### Formation energy, mean nearest-neighbour distance and minimum optical phonon frequency of crystals of space group Cm

For 9 crystals of space group Cm we have calculated the formation energy, mean nearest-neighbour distance and minimum optical phonon frequency with MACE-MPA-0, using MACE 0.3.16, and the results are collected in the following table.

<table>
<tr><th>crystal</th><th>formation energy (eV/atom)</th><th>mean nearest-neighbour distance (Å)</th><th>min. optical phonon at Γ (cm⁻¹)</th></tr>
<tr><td>Zn4Hg4Se3S5</td><td>−0.4480</td><td>2.4409</td><td>23</td></tr>
<tr><td>Li2GeSe3</td><td>−0.7030</td><td>2.3832</td><td>35</td></tr>
<tr><td>MoSiGe</td><td>−0.3055</td><td>2.6145</td><td>155</td></tr>
<tr><td>YAl2Ga2InP6</td><td>−0.4969</td><td>2.4141</td><td>−27</td></tr>
<tr><td>Cd5PbSe4S2</td><td>−0.5785</td><td>2.6571</td><td>11</td></tr>
<tr><td>MgZnCdO3</td><td>−1.7984</td><td>2.0258</td><td>84</td></tr>
<tr><td>CoNiCu</td><td>0.0644</td><td>2.4653</td><td>120</td></tr>
<tr><td>Na5In3O4</td><td>−1.0315</td><td>2.1419</td><td>−60</td></tr>
<tr><td>VMoGe3As</td><td>−0.1098</td><td>2.6579</td><td>75</td></tr>
</table>

In most cases, a crystal with a larger mean nearest-neighbour distance also has a higher formation energy, though this should be read as a tendency rather than a strict rule. The tendency does not hold for Cd5PbSe4S2 and Zn4Hg4Se3S5. With a larger mean nearest-neighbour distance (2.6571 Å against 2.4409 Å), Cd5PbSe4S2 still has a lower formation energy (−0.5785 eV/atom against −0.4480 eV/atom).

As we read down the table of phonon frequencies, we should keep in mind that a negative value denotes an imaginary frequency, and that this signals an unstable structure in the form considered.